### Density of states near the Fermi level and Fermi velocity of crystals of two elements

Calculated values of density of states near the Fermi level and Fermi velocity for 8 crystals of two elements are collected in the table. The calculations used PBE+SOC in FLEUR. All structures come from an earlier relaxation with PBEsol, a different method. The column of mean atomic mass follows from the formula alone.

| crystal | structure | DOS within 0.2 eV of the Fermi level (states/eV per atom) | mean Fermi velocity (×10⁵ m/s) | mean atomic mass (u) |
|---|---|---|---|---|
| CdPt | WC type | 0.551 | 6.56 | 153.7 |
| CuPt | WC type | 0.441 | 6.68 | 129.3 |
| Nb3W | P2/m | 1.046 | 4.71 | 115.6 |
| CdAg | Fd-3m | 0.250 | 14.78 | 110.1 |
| CdCu | Fd-3m | 0.260 | 13.55 | 88.0 |
| ScAg | CsCl type | 0.839 | 4.29 | 76.4 |
| BaSi2 | CdI2 type | 0.383 | 5.70 | 64.5 |
| ZrN | rock salt | 0.328 | 10.23 | 52.6 |

A tendency is clear: where the density of states near the Fermi level is higher, the Fermi velocity is mostly lower. Against the trend, the Fermi velocity of CdPt (6.56 ×10⁵ m/s) is higher than that of BaSi2 (5.70 ×10⁵ m/s), even though the density of states near the Fermi level of CdPt is higher, 0.551 states/eV per atom against 0.383 states/eV per atom. Looking at the density of states near the Fermi level alone, the range runs from 0.250 states/eV per atom for CdAg to 1.046 states/eV per atom for Nb3W. For the 3 crystals that contain cadmium, the mean density of states near the Fermi level comes to 0.354 states/eV per atom. The other crystals give a mean of 0.607 states/eV per atom.